Here we have 9 point defects in crystals that contain nickel, and for each one the substitution energy, distance to the site's neighbours, density of states near the Fermi level and change in volume per atom were calculated with PBE, using Quantum ESPRESSO.

```
crystal	crystal structure	defect	substitution energy (eV)	mean distance to neighbours (Å)	DOS within 0.4 eV of the Fermi level (states/eV per atom)	change in volume (%)
Co2Ni3Si10	Immm	Pt-doped, cell of 30 atoms	0.0	2.477	0.2	2.5
YNi2Si2	I4/mmm	Al-doped, cell of 25 atoms	0.7	2.461	0.5	1.3
LiNiO2	I4_1/amd	Mg-doped, cell of 32 atoms	-1.5	2.037	0.4	1.3
NiRuSi4	P4/mmm	Pd-doped, cell of 24 atoms	0.1	2.504	0.3	1.0
NiSi2	fluorite	Ga-doped, cell of 24 atoms	-0.1	2.413	0.3	0.4
Al2NiAgRu	I4mm	Ir-doped, cell of 25 atoms	-0.8	2.696	0.4	0.2
AlNi	R-3m	Ge-doped, cell of 32 atoms	0.5	2.622	0.5	0.0
Al2NiRu	P4/mmm	Cu-doped, cell of 32 atoms	0.9	2.739	0.4	-0.4
ZrNi2	cubic Laves	Na-doped, cell of 24 atoms	1.4	2.924	1.0	-0.4
```

The distance to the site's neighbours and the substitution energy go the same way on the whole, in that the larger the one, the higher the other, as a rule rather than without fail. An exception is Ir-doped Al2NiAgRu: its distance to the site's neighbours is larger than that of Al-doped YNi2Si2 (2.696 Å against 2.461 Å), yet its substitution energy is lower (-0.8 eV against 0.7 eV). Na-doped ZrNi2 comes out with the highest substitution energy in the table, 1.4 eV, while Mg-doped LiNiO2 has the lowest, -1.5 eV.

All the defects are neutral, with energies taken for atoms exchanged with the pure elements.